Electron affinity, minimum direct gap and ionisation energy for a set of films that contain tin

Here we list electron affinity, minimum direct gap and ionisation energy for 9 films that contain tin. The calculations used HSE06 and were run in VASP 6.6.1. Structure relaxation was done with r2SCAN prior to the calculations listed here.

```
crystal            crystal structure              film  electron affinity (eV)  minimum direct gap (eV)  ionisation energy (eV)
GeSn(001)                       Pmma  12.3 Å, H-capped                   4.330                     0.57                    4.90
ZnSnAs2(110)                   I-42d             6.2 Å                   4.692                     1.02                    5.29
Sn2Pb3Se4S(11-20)                R3m             4.2 Å                   3.154                     1.89                    5.03
Li2SnF6(10-10)                 P-31m            17.5 Å                   2.817                     7.82                   10.58
ZnSnSb2(110)                   I-42d             6.7 Å                   4.645                     0.75                    4.92
Sn3N4(0001)                   P6_3/m             8.6 Å                   5.422                     0.99                    6.41
KSnAs(10-10)                  P6_3mc             7.1 Å                   2.608                     1.09                    3.39
Si5Sn(010)                      Imm2  17.8 Å, H-capped                   3.483                     1.12                    4.60
SnPb4Te5(11-20)                 R-3m             4.5 Å                   3.468                     1.57                    5.02
```

Among these crystals, the minimum direct gap of Li2SnF6(10-10) is largest, at 7.82 eV. The minimum direct gap of GeSn(001) is smallest, at 0.57 eV. As a rule of thumb, a larger electron affinity comes with a smaller minimum direct gap in this table. Some crystals do not follow it. One exception is ZnSnAs2(110). It has a larger electron affinity than GeSn(001) (4.692 eV against 4.330 eV), but its minimum direct gap is larger (1.02 eV against 0.57 eV).